## Gold-doped crystals that contain oxygen compared by distance to the site's neighbours and maximum gap near the Fermi level

Below are 12 gold-doped crystals that contain oxygen with their distance to the site's neighbours and maximum gap near the Fermi level, as calculated using VASP 6.6.1 with PBE.

```json
[
  {"crystal": "Mg2ZnCdO4", "crystal structure": "P4mm", "defect": "Au-doped, cell of 32 atoms", "mean distance to neighbours (Å)": 2.35, "max. gap near the Fermi level (eV)": 0.326},
  {"crystal": "ZnCO3", "crystal structure": "R-3c", "defect": "Au-doped, cell of 30 atoms", "mean distance to neighbours (Å)": 2.34, "max. gap near the Fermi level (eV)": 1.850},
  {"crystal": "MgZnH4O4", "crystal structure": "–", "defect": "Au-doped, sheet, cell of 40 atoms", "mean distance to neighbours (Å)": 2.32, "max. gap near the Fermi level (eV)": 0.971},
  {"crystal": "Mg4ZnO5", "crystal structure": "R-3m", "defect": "Au-doped, cell of 40 atoms", "mean distance to neighbours (Å)": 2.30, "max. gap near the Fermi level (eV)": 0.621},
  {"crystal": "MgZnO2", "crystal structure": "P-4m2", "defect": "Au-doped, +2% biaxial strain in the (001) plane, cell of 32 atoms", "mean distance to neighbours (Å)": 2.28, "max. gap near the Fermi level (eV)": 0.909},
  {"crystal": "ZnO", "crystal structure": "zinc blende", "defect": "Au-doped, cell of 32 atoms", "mean distance to neighbours (Å)": 2.28, "max. gap near the Fermi level (eV)": 0.409},
  {"crystal": "LiMg6GaO8", "crystal structure": "P4/mmm", "defect": "Au-doped, cell of 32 atoms", "mean distance to neighbours (Å)": 2.28, "max. gap near the Fermi level (eV)": 0.844},
  {"crystal": "MgZn2O3", "crystal structure": "P3m1", "defect": "Au-doped, +0.75% biaxial strain in the (0001) plane, cell of 24 atoms", "mean distance to neighbours (Å)": 2.25, "max. gap near the Fermi level (eV)": 0.410},
  {"crystal": "Zn2SiO4", "crystal structure": "I-42d", "defect": "Au-doped, cell of 28 atoms", "mean distance to neighbours (Å)": 2.25, "max. gap near the Fermi level (eV)": 1.461},
  {"crystal": "MgZn3O4", "crystal structure": "P3m1", "defect": "Au-doped, cell of 32 atoms", "mean distance to neighbours (Å)": 2.25, "max. gap near the Fermi level (eV)": 0.430},
  {"crystal": "AlCuO2", "crystal structure": "R-3m", "defect": "Au-doped, cell of 28 atoms", "mean distance to neighbours (Å)": 2.20, "max. gap near the Fermi level (eV)": 0.911},
  {"crystal": "MgSn2O3", "crystal structure": "P2_1/m", "defect": "Au-doped, cell of 24 atoms", "mean distance to neighbours (Å)": 2.16, "max. gap near the Fermi level (eV)": 0.416}
]
```

Of all entries, Au-doped ZnCO3 has the largest maximum gap near the Fermi level at 1.850 eV, while Au-doped Mg2ZnCdO4 has the smallest at 0.326 eV. No clear relation between distance to the site's neighbours and maximum gap near the Fermi level shows up in this table. For the 8 entries that contain magnesium, the mean maximum gap near the Fermi level comes to 0.616 eV. For the rest it is 1.158 eV.